For 12 crystals that contain nitrogen, the mean nearest-neighbour distance and density of states near the Fermi level were calculated with PBEsol using VASP 6.6.1, and the results are collected in the table below.

| crystal | mean nearest-neighbour distance (Å) | DOS within 0.2 eV of the Fermi level (states/eV per atom) |
|---|---|---|
| ZrHfMo2N4 (P4/mmm) | 2.19 | 0.633 |
| Ti4TaN5 (Immm) | 2.11 | 0.427 |
| Al3B2As2N3 (R3m) | 1.83 | 0.121 |
| Ga3Sb2AsN2 (Cm) | 2.15 | 0.209 |
| Ti2MnCN2 (P3m1) | 2.04 | 0.541 |
| CrWN (P4/nmm) | 2.05 | 0.516 |
| AlGaSbN (Pmc2_1) | 2.12 | 0.227 |
| AlIn3AsN3 (Pm) | 2.09 | 0.161 |
| ZrNbSi2N4 (Cmmm) | 2.18 | 0.392 |
| Pb2IN (R-3m) | 2.79 | 0.152 |
| ZrHf3N4 (P4/mmm) | 2.24 | 0.294 |
| Ta2W2MoN5 (C2) | 2.18 | 0.407 |

At the top of the range for mean nearest-neighbour distance is Pb2IN, with 2.79 Å. At the bottom is Al3B2As2N3, with 1.83 Å. No clear trend links the mean nearest-neighbour distance to the density of states near the Fermi level in these results. Although the mean nearest-neighbour distance of ZrHfMo2N4 (2.19 Å) is almost equal to that of ZrNbSi2N4 (2.18 Å), their densities of states near the Fermi level differ clearly, at 0.633 states/eV per atom and 0.392 states/eV per atom.